**The band gap, mean nearest-neighbour distance and effective hole mass of crystals of three elements as calculated**

For 15 crystals of three elements, the following table gives the band gap, mean nearest-neighbour distance and effective hole mass. These values come from calculations with r2SCAN, carried out in VASP.

```
crystal    structure  band gap (eV)  mean nearest-neighbour distance (Å)  hole mass (mₑ)
ZrP2S6          Fdd2          2.406                                 2.08           1.594
LuAgSe2   P2_12_12_1          1.599                                 2.73           0.583
Si3SnO8         Pmmm          3.997                                 1.80           1.395
Cd4Se3S        P-43m          1.119                                 2.60           0.255
CaSO4         I4_1/a          6.863                                 1.64           4.600
Ca4IBr7           Cm          4.508                                 2.91           1.685
Be5HgTe6          Cm          1.897                                 2.48           0.300
Ca4I5Br3          Cm          4.033                                 3.00           1.327
Ga7As6P          R3m          1.069                                 2.43           0.144
Sr2ICl3        P-6m2          3.496                                 2.88           2.219
SiCO4           P321          6.458                                 1.47           1.625
ZnCd3Se4          Pm          1.153                                 2.56           0.297
Ti3SiC4        P-43m          1.020                                 1.96           1.317
KAuS            Cmcm          2.444                                 2.62           0.907
CaHfS3          P3m1          1.368                                 2.62           0.672
```

The two ends of the table in effective hole mass are CaSO4, with 4.600 mₑ, and Ga7As6P, with 0.144 mₑ, the former having the largest effective hole mass and the latter the smallest effective hole mass. On the whole, the band gap and the effective hole mass rise together: where the band gap is larger, the effective hole mass is mostly larger too, with some exceptions. A counterexample is provided by Be5HgTe6, whose band gap of 1.897 eV is larger than the 1.020 eV of Ti3SiC4, while its effective hole mass (0.300 mₑ) is nevertheless smaller than the 1.317 mₑ of Ti3SiC4. Among the crystals in the table, 3 contain oxygen. Their mean effective hole mass is 2.540 mₑ, whereas the mean for the others is 0.942 mₑ.